# Maximum zone-centre phonon frequency without LO shift, mean nearest-neighbour distance, minimum optical phonon frequency and minimum direct gap calculated for crystals that contain bromine

Calculated values of the maximum zone-centre phonon frequency without LO shift, mean nearest-neighbour distance, minimum optical phonon frequency and minimum direct gap are reported for 17 crystals that contain bromine. All calculations were performed with the unnamed code at the r2SCAN+D3(BJ) level.

```
crystal,"max. phonon at Γ, no LO shift (cm⁻¹)",mean nearest-neighbour distance (Å),min. optical phonon at Γ (cm⁻¹),minimum direct gap (eV)
Au5HBr4 (I4/mmm),170,2.236,-489.4,0.1
SbBr3O (C2/m),766,2.397,-49.0,0.3
BiBr (C2/m),150,2.940,24.9,1.0
BiTeBr (P6_3mc),168,3.048,17.7,1.5
BiTeBr (Pnma),154,3.005,18.4,1.5
C4S3Br4 (P-1),1410,1.718,21.9,1.6
NbBr3O (C2/m),790,2.344,30.1,1.8
SnBr2F2 (Cmmm),433,2.229,58.2,1.9
BiSeBr (Pnma),192,2.839,22.5,2.0
PaBr3O (C2/m),579,2.526,24.9,2.1
C5Br4 (P2_1/c),1529,1.611,17.6,2.1
AuBr (I4_1/amd),240,2.423,15.4,2.1
TaBr3O (C2/m),826,2.340,29.2,2.3
SnAs2H22C16Br6F2 (P-1),3207,1.385,21.3,2.3
BiSBr (Pnma),298,2.747,26.9,2.4
BiBrO (Pnma),496,2.460,36.2,3.3
CaHBr (P4/nmm),1049,2.538,83.9,4.5
```

A larger mean nearest-neighbour distance is generally accompanied by a lower maximum zone-centre phonon frequency without LO shift, although the trend is not strict. One counterexample is found in CaHBr, whose mean nearest-neighbour distance is larger than that of Au5HBr4 (2.538 Å against 2.236 Å) while its maximum zone-centre phonon frequency without LO shift is higher (1049 cm⁻¹ against 170 cm⁻¹).

Phonon frequencies are listed in the table, with imaginary frequencies given as negative numbers. Where such values occur, the structure is not stable in this form.